# Crystals of space group P3m1 that contain arsenic: lattice parameters a

For 15 crystals of space group P3m1 that contain arsenic, this entry gives lattice parameters a as obtained from PBEsol calculations in ABINIT. Unlike the other columns, the mean atomic mass requires no calculation beyond the formula.

| crystal | a (Å) | mean atomic mass (u) |
|---|---|---|
| AlBBiAs | 3.91 | 80.4 |
| Al2Ga2SbAs3 | 4.08 | 67.5 |
| AlGaInAs3 | 4.11 | 72.7 |
| Mg3AsP | 4.20 | 35.8 |
| AlIn2Sb2As | 4.43 | 95.8 |
| Ga3SbAsP | 4.06 | 72.8 |
| AlIn5As2P4 | 4.14 | 72.9 |
| BaInAs | 4.46 | 109.0 |
| AlGa2As2P | 3.96 | 57.9 |
| Ga3Sb2As | 4.22 | 87.9 |
| Al3As2P | 3.96 | 43.6 |
| Al2Ga2Sb3As | 4.24 | 79.2 |
| In3AsP2 | 4.21 | 80.2 |
| AlGa2As3 | 4.01 | 65.2 |
| In4SbAs2P | 4.34 | 95.2 |

Crystals with a larger lattice parameter a tend to have a higher mean atomic mass as well. Compared with AlBBiAs, Mg3AsP has a larger lattice parameter a, 4.20 Å against 3.91 Å. Even so, its mean atomic mass of 35.8 u is lower than that of AlBBiAs, 80.4 u. The lattice parameter a ranges from 3.91 Å for AlBBiAs to 4.46 Å for BaInAs.